Density and mean nearest-neighbour distance across crystals of space group R3c

For 8 crystals of space group R3c we have calculated the density and mean nearest-neighbour distance with PET-OMat-S, using UPET 0.3.1, and the results are collected in the following table. The mean atomic mass listed in the table follows from the formula of each crystal and does not depend on the calculations.

| crystal | density (g/cm³) | mean nearest-neighbour distance (Å) | mean atomic mass (u) |
|---|---|---|---|
| MgSiO3 | 3.861 | 1.82 | 20.08 |
| CdTiO3 | 5.864 | 1.95 | 41.65 |
| GaFeO3 | 5.567 | 1.96 | 34.71 |
| GaInO3 | 6.703 | 2.00 | 46.51 |
| Cu3PS3 | 4.258 | 2.21 | 45.40 |
| Au3PS3 | 7.638 | 2.25 | 102.58 |
| Zr3CN | 6.644 | 2.28 | 59.94 |
| Ag3PS3 | 4.839 | 2.28 | 64.39 |

On the whole, crystals with a higher mean atomic mass also tend to have a larger mean nearest-neighbour distance, although the trend is not without exceptions. Looking closely, Au3PS3 and Zr3CN do not fit the pattern. The mean atomic mass is 102.58 u for Au3PS3 and 59.94 u for Zr3CN, while the mean nearest-neighbour distance is 2.25 Å for Au3PS3 and 2.28 Å for Zr3CN, so the mean nearest-neighbour distance of Au3PS3 is smaller. Consider Cu3PS3 2.21 Å, Ag3PS3 2.28 Å, Au3PS3 2.25 Å. Here one element moves down its group of the periodic table, and the mean nearest-neighbour distance goes up at some steps and down at others.